**Crystals of space group Cmmm and their density and volume per atom**

Calculations with r2SCAN in VASP 6.6.1 gave the density and volume per atom of 16 crystals of space group Cmmm. The table shows the results. The mean atomic mass is set by the formula of each crystal. The calculations do not affect it.

| crystal | density (g/cm³) | volume per atom (Å³) | mean atomic mass (u) |
|---|---|---|---|
| SnPb3Te4 | 7.57 | 34.28 | 156.34 |
| In4Sb3As | 7.16 | 26.06 | 112.44 |
| GaIn3Se4 | 6.20 | 24.44 | 91.26 |
| TeSe3 | 6.11 | 24.78 | 91.13 |
| Na3SbTe4 | 4.73 | 30.74 | 87.64 |
| Lu2CoRu5B4 | 10.58 | 12.52 | 79.79 |
| Fe2Ni9Pt | 10.30 | 11.21 | 69.58 |
| InFe5 | 8.21 | 13.28 | 65.67 |
| Fe4Co3Ni | 8.33 | 11.43 | 57.36 |
| TaVS5 | 2.94 | 31.60 | 56.03 |
| Ti2SiGe | 5.35 | 15.24 | 49.11 |
| Ga7InN8 | 7.52 | 9.87 | 44.68 |
| Nb3VO8 | 5.52 | 11.48 | 38.14 |
| TiAl2 | 3.59 | 15.70 | 33.94 |
| YScAl2N4 | 4.59 | 11.02 | 30.48 |
| Sc3AlN4 | 4.22 | 10.72 | 27.23 |

There is a trend between the mean atomic mass and the volume per atom. Crystals with a higher mean atomic mass mostly show a larger volume per atom. Fe2Ni9Pt and TiAl2 go against this trend. Fe2Ni9Pt has the higher mean atomic mass of the two, 69.58 u against 33.94 u. Yet its volume per atom is smaller: 11.21 Å³ against 15.70 Å³. The volume per atom ranges from 9.87 Å³ for Ga7InN8 to 34.28 Å³ for SnPb3Te4. The mean volume per atom is 29.93 Å³ for the 3 crystals that contain tellurium. It is 15.74 Å³ for the remaining ones.